Band gaps for a set of crystals of space group Cmcm

The following table collects the calculated band gaps of 14 crystals of space group Cmcm. The calculations were carried out in GPAW at the HSE06@PBE level. The structures used here are those obtained earlier by relaxation with r2SCAN. The mean atomic mass given in the table is not a result of the calculations but follows directly from the chemical formula.

```
crystal    band gap (eV)  mean atomic mass (u)
CsAuO               2.49                 115.3
NaSbO3              2.52                  38.5
CsAuSe              2.55                 136.3
KAuSe               2.72                 105.0
CsLuCdSe3           2.98                 109.5
SrTlI3              4.11                 134.5
RbHO                4.90                  34.2
BaCaZr2O6           5.30                  45.6
Y2HfO5              5.85                  54.5
Al2O3               6.56                  20.4
NaGaF4              7.30                  28.1
Al2SiO5             7.66                  20.3
NaAlF4              9.19                  21.0
NaBF4              10.58                  18.3
```

The largest band gap in the table belongs to NaBF4, with 10.58 eV, and the smallest to CsAuO, with 2.49 eV. A larger band gap goes, as a rule, with a lower mean atomic mass. The tendency does not hold for SrTlI3 and NaSbO3. With a band gap of 4.11 eV, SrTlI3 exceeds NaSbO3 (2.52 eV), but the mean atomic mass of SrTlI3, 134.5 u, is higher than that of NaSbO3, 38.5 u. Descending the group in the series NaBF4 10.58 eV, NaAlF4 9.19 eV, NaGaF4 7.30 eV, the band gap drops from each member to the next. Averaged over the 3 crystals that contain fluorine, the band gap is 9.02 eV, compared with 4.33 eV for the others.